Crystals of space group P-1: minimum optical phonon frequency, lattice parameter b, shear modulus and bulk modulus

For 7 crystals of space group P-1, the table reports the minimum optical phonon frequency, lattice parameter b, shear modulus and bulk modulus. These are calculated values: UPET was used with PET-OMat-S throughout.

| crystal | min. optical phonon at Γ (cm⁻¹) | b (Å) | shear modulus (GPa) | bulk modulus (GPa) |
|---|---|---|---|---|
| LiMn2CuO4 | −111 | 5.2770 | 36 | 101.06 |
| V4HCl | −445 | 5.1514 | 53 | 111.96 |
| NaVH3O | −153 | 5.1474 | 26 | 41.66 |
| FeCuRh2F12 | 100 | 5.4124 | 28 | 36.20 |
| Ta2NiO6 | 74 | 7.5625 | 46 | 82.29 |
| PdBiSb | 52 | 5.6015 | 15 | 55.28 |
| Si5Pb | 30 | 6.6389 | 40 | 68.11 |

In most cases, a crystal whose lattice parameter b is larger also has a minimum optical phonon frequency that is higher, although there are exceptions. Si5Pb and FeCuRh2F12 go against this tendency. The lattice parameter b of Si5Pb (6.6389 Å) is larger than that of FeCuRh2F12 (5.4124 Å), yet its minimum optical phonon frequency (30 cm⁻¹) is lower than the minimum optical phonon frequency of FeCuRh2F12 (100 cm⁻¹). In the phonon tables, a negative frequency is the usual way of writing an imaginary one. Such a value means that the structure is not stable in this form. Calculations of this kind do not show whether all of these crystals can be made, and some of them exist only on paper.